Gap between filled and empty levels and maximum shift of a host atom of point defects in crystals that contain chlorine

The table below lists the gap between filled and empty levels and maximum shift of a host atom of 10 point defects in crystals that contain chlorine, calculated with PBEsol in VASP.

| crystal | crystal structure | defect | gap between filled and empty levels (eV) | max. shift of a host atom (Å) |
|---|---|---|---|---|
| Na4TlBrCl4 | R-3m | Br-on-Cl antisite (next to 3 Na and 3 Tl), cell of 30 atoms | 3.3 | 0.085 |
| KNa4Cl5 | Immm | H interstitial, cell of 31 atoms | 1.9 | 0.128 |
| BaCSNCl | P2_1/m | N-on-C antisite, cell of 30 atoms | 0.9 | 0.175 |
| NaCl | rock salt | Cl interstitial, cell of 33 atoms | 0.7 | 1.185 |
| Rb2SnCl6 | Fm-3m | Cl-on-Sn antisite, cell of 36 atoms | 0.5 | 0.318 |
| RbCl | rock salt | Cl interstitial, cell of 33 atoms | 0.0 | 0.291 |
| MgAg6Cl8 | Fm-3m | Cl interstitial, cell of 31 atoms | 0.0 | 2.216 |
| La2NCl3 | Ibam | Cl interstitial, cell of 25 atoms | 0.0 | 2.861 |
| Cs2TeCl6 | Fm-3m | Te-on-Cl antisite, cell of 36 atoms | 0.0 | 0.201 |
| Sc2BiClO4 | P4/mmm | Bi vacancy, cell of 31 atoms | 0.0 | 0.211 |

There is a clear tendency in the table. Crystals whose gap between filled and empty levels is larger usually have a maximum shift of a host atom that is smaller. Not every pair follows this. For the Cl interstitial in NaCl and the Te-on-Cl antisite in Cs2TeCl6 the gap between filled and empty levels is 0.7 eV and 0.0 eV, and the maximum shift of a host atom is 1.185 Å and 0.201 Å, so the Cl interstitial in NaCl has the larger gap between filled and empty levels but the larger maximum shift of a host atom.